# Crystals that contain titanium: minimum direct gap, mean nearest-neighbour distance and effective electron mass

For 7 crystals that contain titanium, the table gives the minimum direct gap, mean nearest-neighbour distance and effective electron mass as calculated in GPAW at the SCAN level. Mean atomic masses need no calculation of the kind above. They are read off the chemical formula.

```
crystal     structure  mean atomic mass (u)  minimum direct gap (eV)  mean nearest-neighbour distance (Å)  electron mass (mₑ)
TiNiGe   half-Heusler                 59.73                    1.628                                 2.42                0.88
TiNiSi   half-Heusler                 44.88                    1.569                                 2.39                0.90
TiSiO4           Cmmm                 23.32                    1.501                                 1.82                0.91
TiCoBi   half-Heusler                105.26                    1.851                                 2.57                1.91
TiCoAs   half-Heusler                 60.57                    2.325                                 2.40                2.54
TiCoP    half-Heusler                 45.92                    2.496                                 2.34                2.58
TiSiO4          F-43m                 23.32                    4.844                                 1.65                4.01
```

There is a tendency for the effective electron mass to be larger when the minimum direct gap is larger. TiNiGe and TiSiO4 (Cmmm) go against this tendency. TiNiGe has the larger minimum direct gap (1.628 eV against 1.501 eV), yet its effective electron mass is smaller: 0.88 mₑ against 0.91 mₑ. Of all entries, TiSiO4 (F-43m) has the largest minimum direct gap (4.844 eV) and TiSiO4 (Cmmm) the smallest minimum direct gap (1.501 eV).